Formation energy, band gap on the k-point mesh and maximum atomic spin moment of crystals of four elements

Table of formation energy, band gap on the k-point mesh and maximum atomic spin moment, calculated with PBE+U in VASP, covering 9 crystals of four elements. Zero stands for any gap under 0.1 eV. The mean atomic mass needs no calculation beyond the formula.

| crystal | structure | mean atomic mass (u) | formation energy (eV/atom) | gap on the k-point mesh (eV) | max. spin moment of an atom (μB) |
|---|---|---|---|---|---|
| Ca4NiMoO8 | Cmmm | 31.64 | -2.67 | 1.76 | 1.77 |
| LiCo2BiO4 | P4/nmm | 49.72 | -1.50 | 1.37 | 2.63 |
| KBaCoO3 | Cmce | 47.23 | -2.06 | 1.63 | 2.86 |
| Cs2MnW3O12 | R-3m | 59.13 | -2.23 | 1.37 | 3.01 |
| La4ZnFeO8 | P1 | 57.49 | -3.15 | 2.01 | 3.70 |
| BaSrFeF6 | Aea2 | 43.86 | -3.65 | 3.92 | 3.78 |
| MnTeO3F | P2_1/c | 41.59 | -1.96 | 0.87 | 3.88 |
| Mn3AsO4F3 | R3 | 32.79 | -2.25 | 2.55 | 4.62 |
| Eu4SiGeS8 | Pmc2_1 | 68.93 | -1.70 | 1.75 | 6.74 |

Sorting by maximum atomic spin moment does not put the band gap on the k-point mesh in any recognisable order. Of all entries, Eu4SiGeS8 shows the largest maximum atomic spin moment (6.74 μB) and Ca4NiMoO8 the smallest (1.77 μB).